Calculated change in volume per atom and distance to the site's neighbours of phosphorus-doped crystals

The table contains 8 phosphorus-doped crystals. For each crystal it shows the change in volume per atom and distance to the site's neighbours, calculated with PET-MAD-S 1.6 in UPET 0.3.1.

| crystal | crystal structure | defect | change in volume (%) | mean distance to neighbours (Å) |
|---|---|---|---|---|
| TiB | Pnma | P-doped, cell of 32 atoms | 1.518 | 1.976 |
| TaNbC | C2/m | P-doped, +1.5% biaxial strain in the (11-20) plane, cell of 24 atoms | 1.805 | 2.336 |
| MoN | P6_3mc | P-doped, cell of 32 atoms | 3.075 | 2.364 |
| NbWC2 | P-6m2 | P-doped, cell of 32 atoms | 3.185 | 2.387 |
| YCuAs2 | P4/nmm | P-doped, cell of 32 atoms | −0.597 | 2.406 |
| ZnCd3SeS3 | Pmm2 | P-doped, cell of 32 atoms | 0.382 | 2.431 |
| Hg4Se3S | P3m1 | P-doped, cell of 32 atoms | −0.219 | 2.460 |
| Si2Ge3Sn | P3m1 | P-doped, cell of 24 atoms | −0.724 | 2.522 |

Of all crystals in the table, P-doped NbWC2 has the largest change in volume per atom and P-doped Si2Ge3Sn the smallest. In general, the distance to the site's neighbours is smaller where the change in volume per atom is larger, although there are exceptions. The tendency does not hold for P-doped NbWC2 and P-doped TiB. For P-doped NbWC2, the change in volume per atom is 3.185 % and the distance to the site's neighbours is 2.387 Å. For P-doped TiB, they are 1.518 % and 1.976 Å. So P-doped NbWC2 has the larger change in volume per atom but the larger distance to the site's neighbours.